The table below lists the volume per atom and density of 8 elemental crystals, all calculated with PBEsol in the unnamed code.

| crystal | structure | volume per atom (Å³) | density (g/cm³) |
|---|---|---|---|
| C | hcp | 8.0 | 2.5 |
| V | R-3m | 15.3 | 5.5 |
| Mo | Pm-3m | 17.0 | 9.4 |
| Re | Cmce | 16.5 | 18.8 |
| Pd | Pm-3n | 15.0 | 11.8 |
| Zn | bcc | 14.2 | 7.6 |
| Ga | fcc | 17.8 | 6.5 |
| Sr | R-3m | 50.5 | 2.9 |

Knowing the volume per atom of a crystal in this table tells us little about its density. Density follows directly from two quantities: the mean atomic mass and the volume per atom. Dividing the first, in u, by the second, in Å³, and multiplying by 1.6605 gives the density in g/cm³. The highest density in the table belongs to Re (18.8 g/cm³), the lowest to C (2.5 g/cm³).